The table below gives the change in volume per atom and distance to the site's neighbours of 12 point defects in crystals that contain bismuth, which I calculated with PBEsol in the unnamed plane-wave code.

```
crystal	crystal structure	defect	change in volume (%)	mean distance to neighbours (Å)
Cd2Ag3BiO6	C2/m	S-doped, cell of 36 atoms	2.080	2.474
Bi2SeO2	I4/mmm	7.69% Te	0.793	3.552
BiVO4	I4_1/a	P-doped, cell of 24 atoms	0.719	2.478
BiSb3Te5Se	P1	Br-doped, cell of 30 atoms	0.219	3.207
Bi2TeO2	I4/mmm	10% Sb	-0.549	2.159
NiAuSn6Bi2	C2	5.56% In	-0.192	3.038
FeRuBi2O6	R3	Ni-doped, cell of 40 atoms	-0.587	2.051
GaFe6Bi	P-6m2	Ni-doped, cell of 24 atoms	-0.222	2.624
Bi	R-3m	Ge-doped, cell of 32 atoms	-1.750	3.097
Ba10Al10InBi	Pmm2	5% Y	-1.007	3.876
Bi2O3	P31c	Sb-doped, cell of 40 atoms	-0.441	2.015
AlIn3BiAs3	Amm2	Si-doped, cell of 32 atoms	-2.462	2.524
```

I see no clear relation between change in volume per atom and distance to the site's neighbours in this table.